### Calculated effective electron mass, band gap and volume per atom for crystals of space group C2/m

The table lists the effective electron mass, band gap and volume per atom of 8 crystals of space group C2/m, as calculated with BLYP in SIESTA 5.4.2.

| crystal | electron mass (mₑ) | band gap (eV) | volume per atom (Å³) |
|---|---|---|---|
| V2CdO6 | 3.5 | 2.39 | 15.1 |
| Sc2C3N6 | 0.9 | 1.71 | 11.6 |
| Y2C3N6 | 0.8 | 2.36 | 13.5 |
| Sc4AlInN6 | 0.5 | 1.04 | 11.7 |
| Li2AgCl3 | 0.5 | 3.08 | 20.1 |
| Li2AgBr3 | 0.3 | 2.64 | 23.9 |
| Ga4GeO8 | 0.2 | 1.46 | 11.9 |
| Li2AgH3 | 0.2 | 1.27 | 9.4 |

The band gap ranges from 1.04 eV for Sc4AlInN6 to 3.08 eV for Li2AgCl3. Crystals with a larger band gap tend to have a larger volume per atom as well. Sc2C3N6 does not follow this tendency. Compared with Sc4AlInN6, it has the larger band gap (1.71 eV against 1.04 eV), but the smaller volume per atom (11.6 Å³ against 11.7 Å³).

With BLYP, band gaps are usually obtained smaller than those measured.